# Formation energy, longitudinal speed of sound and shear modulus in crystals of three elements

This table gives calculated values of the formation energy, longitudinal speed of sound and shear modulus for 8 crystals of three elements. The calculations were carried out with MACE-MPA-0 in MACE.

```
crystal           formation energy (eV/atom)  longitudinal speed of sound (km/s)  shear modulus (GPa)
Pd3PtSi4 (Pm)                         -0.590                                 5.2                   62
TiOsAs (P31m)                         -0.501                                 5.2                   77
Zr3VN4 (Cmmm)                         -1.499                                 7.2                  112
Mg3Ni3P4 (P-43m)                      -0.411                                 5.9                   26
BPO4 (I-4)                            -2.484                                 7.2                   61
Al3Rh2Ir (P-3m1)                      -1.057                                 6.1                  105
MnReSb8 (P1)                           0.130                                 3.4                   28
Li3InB (Pm-3m)                         0.323                                 4.1                   16
```

A higher formation energy usually goes together with a lower longitudinal speed of sound in this table. Not every pair follows this rule. With -0.411 eV/atom against -0.590 eV/atom, Mg3Ni3P4 has a higher formation energy than Pd3PtSi4, but its longitudinal speed of sound is higher: 5.9 km/s compared with 5.2 km/s.